# Current results on density, elastic constant C13 and bulk modulus for crystals of space group I-4

In this round I calculated density, elastic constant C13 and bulk modulus for 10 crystals of space group I-4 using MACE with MACE-MPA-0, and I list the values here. Mean atomic masses follow from the formulas alone. They are not output of the calculations.

```
crystal	density (g/cm³)	mean atomic mass (u)	C13 (GPa)	bulk modulus (GPa)
BPO4	2.64	18	41.23	56.13
ZrHfSiGeO8	6.62	42	142.15	217.10
ZrHfSiGeS8	4.56	52	65.42	91.59
Al2AsPO8	2.36	24	15.81	23.25
Al2CuAgS4	3.63	44	57.98	66.67
ZrHfNbGeO8	7.11	47	110.00	197.29
Mg4BeSe5	3.33	50	42.65	52.51
HfNbGe2O8	7.23	45	127.14	202.95
ZrHfSiGeSe8	6.03	84	46.70	61.37
Si4SnC5	4.20	29	131.67	189.20
```

Among these results, Al2AsPO8 has the lowest elastic constant C13 (15.81 GPa) and ZrHfSiGeO8 the highest elastic constant C13 (142.15 GPa). As far as I can see, the elastic constant C13 tends to follow the bulk modulus: where the bulk modulus is higher, the elastic constant C13 is usually higher too.

The trend does not hold for BPO4 and Mg4BeSe5. Although the bulk modulus of BPO4 is higher (56.13 GPa compared with 52.51 GPa), its elastic constant C13 of 41.23 GPa is lower than the 42.65 GPa of Mg4BeSe5. Averaged over the 5 crystals that contain germanium, the elastic constant C13 is 98.28 GPa. For the rest it is 57.87 GPa.